Calculated formation energy and mean nearest-neighbour distance of crystals of space group I-4m2 that contain phosphorus

The table lists formation energy and mean nearest-neighbour distance for 8 crystals of space group I-4m2 that contain phosphorus, calculated with PET-MAD-S 1.6 in UPET.

```
crystal     formation energy (eV/atom)  mean nearest-neighbour distance (Å)
GaSb2AsP2                       0.2046                                 2.54
B3Sb2P                          0.1590                                 2.14
Al2BAs2P                       -0.3157                                 2.27
In5SbAs2P2                     -0.3252                                 2.62
In5As2P3                       -0.3735                                 2.58
Al8Sb4As3P                     -0.4064                                 2.51
Ga5As2P3                       -0.4814                                 2.39
Al3As2P                        -0.6493                                 2.42
```

Mean nearest-neighbour distance and formation energy show no consistent connection in these data. Of all entries, GaSb2AsP2 shows the highest formation energy (0.2046 eV/atom) and Al3As2P the lowest (-0.6493 eV/atom). The mean formation energy is -0.0920 eV/atom among the 4 crystals that contain antimony and -0.4550 eV/atom among the rest.